**Computed mean nearest-neighbour distances for crystals that contain zirconium**

For 9 crystals that contain zirconium, the mean nearest-neighbour distances come from calculations with PBEsol in VASP 6.6.1. The table collects them. The mean atomic mass comes from the formula, not from the calculations.

```
crystal	structure	mean nearest-neighbour distance (Å)	mean atomic mass (u)
ZrSi5SnC5	Cm	1.937	34
MgZr2ZnO6	Cm	2.042	37
ZrSiPbO6	P2	1.779	47
ZrTiSn2O6	R3m	2.005	47
BaCaZrHfO6	Pm	2.140	54
ZrSi	zinc blende	2.604	60
ZrTaSi4	F222	2.588	64
ZrTaWC3	P-3m1	2.222	82
Zr10CrSb5	I422	2.827	98
```

Zr10CrSb5 has the largest mean nearest-neighbour distance in the table, 2.827 Å. ZrSiPbO6 has the smallest, 1.779 Å. The mean nearest-neighbour distance and the mean atomic mass tend to rise together. A larger mean nearest-neighbour distance usually comes with a higher mean atomic mass. Compare ZrSi with ZrTaWC3. The mean nearest-neighbour distance is 2.604 Å for ZrSi and 2.222 Å for ZrTaWC3. The mean atomic mass is 60 u for ZrSi and 82 u for ZrTaWC3, so it is lower for the crystal with the larger mean nearest-neighbour distance. These calculations do not show whether all of these crystals can be made. Some exist only on paper.